# Table of volume per atom, formation energy and Fermi velocity for crystals with the rock-salt structure

This table holds volume per atom, formation energy and Fermi velocity for 6 crystals with the rock-salt structure, each obtained from TPSS calculations run in VASP 6.6.1.

```
crystal  volume per atom (Å³)  formation energy (eV/atom)  mean Fermi velocity (×10⁵ m/s)
ZrN                     12.10                     -1.8589                            10.2
HfN                     11.59                     -1.8486                            10.7
TiN                      9.57                     -1.8047                             7.1
TaN                     10.76                     -0.8912                             9.5
MoN                     10.21                     -0.0497                             5.9
AlSb                    23.47                      0.0560                             8.8
```

Where the Fermi velocity is higher, the formation energy is usually lower. Compare HfN with ZrN: Fermi velocity 10.7 ×10⁵ m/s and 10.2 ×10⁵ m/s, formation energy -1.8486 eV/atom and -1.8589 eV/atom. Here the higher Fermi velocity comes with the higher formation energy. Of all entries, AlSb reaches the highest formation energy (0.0560 eV/atom), while ZrN has the lowest (-1.8589 eV/atom).